The table lists the maximum gap near the Fermi level and defect formation energy of 8 point defects in crystals that contain gallium, which we calculate with PBEsol in SIESTA.

| crystal | crystal structure | defect | max. gap near the Fermi level (eV) | defect formation energy (eV) |
|---|---|---|---|---|
| Al2GaInN4 | P-42m | In vacancy, cell of 31 atoms | 1.3 | 5.81 |
| Ga4As3P | P-43m | As-on-P antisite, cell of 32 atoms | 0.9 | 0.13 |
| Ga2SeS | – | Se vacancy, sheet, cell of 31 atoms | 1.2 | 2.70 |
| Ga4SbAsP2 | I-4 | Sb-on-P antisite (site 2 of 2), cell of 32 atoms | 0.8 | 0.89 |
| CsGaTe2 | C2/c | Li interstitial, cell of 33 atoms | 1.3 | 0.10 |
| GaN | wurtzite | N interstitial, cell of 37 atoms | 0.4 | 5.99 |
| GaB2As3 | P3m1 | H interstitial, cell of 25 atoms | 0.3 | 1.10 |
| ZnGa2O4 | spinel | Ga-on-Zn antisite, cell of 28 atoms | 2.2 | 1.11 |

The defect formation energy reaches its maximum for the N interstitial in GaN (5.99 eV) and its minimum for the Li interstitial in CsGaTe2 (0.10 eV). Sorting by the defect formation energy leaves the maximum gap near the Fermi level without any clear pattern. Splitting the table, we find a mean defect formation energy of 0.71 eV for the 3 crystals that contain arsenic and of 3.14 eV for all others.

Each defect is neutral, and its energy counts atoms exchanged with the pure elements.